# The minimum optical phonon frequency, Debye temperature and elastic constant C12 of crystals of space group P-6m2

Listed below are 8 crystals of space group P-6m2 with their minimum optical phonon frequency, Debye temperature and elastic constant C12, each worked out in MACE 0.3.16 with MACE-MPA-0.

```
crystal    min. optical phonon at Γ (cm⁻¹)  elastic Debye temperature (K)  C12 (GPa)
ScAlBi2O6                               48                         348.31        116
In2Ni3Pd                                11                         288.53         86
WMo2N3                                  71                         665.64        327
ZnIn2GeO6                               59                         367.17        141
ZrHf7N8                                 46                         495.34        160
HfTiWC                                  35                         302.37        184
Y2ScAlO6                               100                         545.64        113
MnFe2Co                                 87                         420.08        138
```

A higher Debye temperature mostly goes with a higher minimum optical phonon frequency here, although the trend is not strict. ZrHf7N8 goes against this: its Debye temperature is higher than that of ZnIn2GeO6 (495.34 K against 367.17 K), yet its minimum optical phonon frequency is lower (46 cm⁻¹ against 59 cm⁻¹). Of all the crystals in the table, Y2ScAlO6 has the highest minimum optical phonon frequency at 100 cm⁻¹, while In2Ni3Pd has the lowest minimum optical phonon frequency at 11 cm⁻¹.